**Maximum atomic spin moment and density of states near the Fermi level across a set of crystals of space group P4/nmm**

Using SCAN in VASP 6.6.1, maximum atomic spin moment and density of states near the Fermi level were calculated for 7 crystals of space group P4/nmm, and the table gives the results. All structures come from an earlier relaxation with PBEsol, a different method. The column of mean atomic mass follows from the formula alone.

```
crystal  mean atomic mass (u)  max. spin moment of an atom (μB)  DOS within 0.2 eV of the Fermi level (states/eV per atom)
CoCu                       61                               1.8                                                        0.5
LaFeAsO                    71                               2.0                                                        0.7
MnAlGe                     52                               2.2                                                        0.3
MnAlPb                     96                               3.2                                                        0.5
LuCrAsS                    83                               3.3                                                        0.2
LaCrAsS                    74                               3.4                                                        0.2
SrMnPb2                   139                               4.0                                                        0.7
```

As a rule, a higher mean atomic mass goes with a larger maximum atomic spin moment in this table. Against the trend, the maximum atomic spin moment of MnAlPb (3.2 μB) is smaller than that of LaCrAsS (3.4 μB), even though the mean atomic mass of MnAlPb is higher, 96 u against 74 u. At the top of the range, SrMnPb2 reaches a maximum atomic spin moment of 4.0 μB. At the bottom stands CoCu with 1.8 μB.